Results for crystals that contain tellurium: density, band gap and mean nearest-neighbour distance

The table lists the density, band gap and mean nearest-neighbour distance of 16 crystals that contain tellurium, which I calculated with HISS in the unnamed plane-wave code.

```
crystal          structure  density (g/cm³)  band gap (eV)  mean nearest-neighbour distance (Å)
Ga2CuAgTe2SeS           P1             5.60           1.79                               2.4320
Zn3In3AsP2Te3           Cm             5.39           1.59                               2.4834
ZnInAsTe               R3m             5.63           1.34                               2.5373
Ag2HgSnTe3S             Cc             6.34           0.68                               2.6035
CdCu2GeTe4           I-42m             5.98           1.09                               2.6201
Zn2AlAgTe4           I-42m             5.46           2.42                               2.6460
InCuTe2              I-42d             5.96           1.48                               2.6537
NaZn2AlTe4           I-42m             4.62           2.49                               2.6697
Zn2HgTe3        I2_12_12_1             7.22           0.78                               2.7138
YCuTe2               I-42d             5.03           2.35                               2.7317
TiTe               WC type             7.13           0.00                               2.7586
MgHg4Te5             I-4m2             7.07           0.78                               2.8118
HgTe           zinc blende             7.89           0.23                               2.8200
HfTe               WC type            11.02           0.00                               2.8820
LuTe               WC type             9.05           0.00                               3.0532
Pb6Te3SeS2            Pmmm             7.94           0.67                               3.0725
```

The largest mean nearest-neighbour distance I found is that of Pb6Te3SeS2 (3.0725 Å). The smallest mean nearest-neighbour distance is that of Ga2CuAgTe2SeS (2.4320 Å). As a tendency, I see a larger mean nearest-neighbour distance in the crystals whose density is higher. One exception is Ag2HgSnTe3S: its density is higher than that of YCuTe2 (6.34 g/cm³ against 5.03 g/cm³), yet its mean nearest-neighbour distance is smaller (2.6035 Å against 2.7317 Å).